# Data set on films with (11-20) faces, with band gap, electron affinity and ionisation energy

HSE03 calculations in VASP gave the band gap, electron affinity and ionisation energy listed here for 13 films with (11-20) faces. The structures used here came from an earlier relaxation with PBEsol.

```
crystal,crystal structure,film,band gap (eV),electron affinity (eV),ionisation energy (eV)
In3AsP2(11-20),P3m1,10.5 Å,1.41,4.0,5.377
In3SbAs2(11-20),P3m1,8.8 Å,1.23,3.8,5.070
Mg2BrCl3(11-20),P-6m2,10.8 Å,4.00,3.3,7.330
Si2Ge(11-20),P3m1,"7.8 Å, H-capped",1.69,3.3,4.977
Be3CdSeS3(11-20),R3m,7.2 Å,3.05,3.1,6.112
Ge2SnSe2S(11-20),P3m1,7.9 Å,1.13,3.8,4.973
GaInSb2(11-20),P3m1,6.7 Å,0.87,4.3,5.178
ZnSiN2(11-20),R3m,9.2 Å,2.13,3.9,6.038
AlGaInP3(11-20),P3m1,4.0 Å,2.49,3.5,5.996
Al2GaP2N(11-20),P3m1,5.5 Å,1.28,4.5,5.816
GaIn2AsP2(11-20),P3m1,8.2 Å,1.67,3.8,5.435
CdTe(11-20),wurtzite,9.2 Å,2.30,3.5,5.782
Al3As2P(11-20),P3m1,9.9 Å,1.28,4.5,5.810
```

Averaged over the 3 crystals that contain aluminium, the electron affinity was 4.2 eV. For the rest it was 3.7 eV. In most pairs of crystals, the one with the larger band gap had the smaller electron affinity. The comparison of In3AsP2(11-20) with In3SbAs2(11-20) ran the other way. With 1.41 eV against 1.23 eV, In3AsP2(11-20) had the larger band gap, yet its electron affinity of 4.0 eV was larger than the 3.8 eV of In3SbAs2(11-20).